## Crystals that contain sulfur and their density and mean nearest-neighbour distance

We consider 6 crystals that contain sulfur. Their density and mean nearest-neighbour distance were calculated with VASP at the ωB97X level and are listed below. The mean atomic mass is not a result of the calculations. It follows directly from the chemical formula.

| crystal | structure | mean atomic mass (u) | density (g/cm³) | mean nearest-neighbour distance (Å) |
|---|---|---|---|---|
| PbSeS | Ima2 | 106 | 6.6 | 2.48 |
| PbS2 | I4/mcm | 90 | 6.1 | 2.42 |
| ZnAg2SnS4 | I-42m | 66 | 4.7 | 2.43 |
| ZnCuAgSnS4 | I-4 | 60 | 4.6 | 2.40 |
| Cu2ZnSnS4 | I-42m | 55 | 4.5 | 2.36 |
| AlAgS2 | P-4m2 | 50 | 3.8 | 2.35 |

The highest density is found for PbSeS and the lowest for AlAgS2. The order by density and the order by mean atomic mass coincide for every crystal in the table. Separating the 3 crystals that contain silver from the others gives mean densities of 4.4 g/cm³ and 5.7 g/cm³, respectively.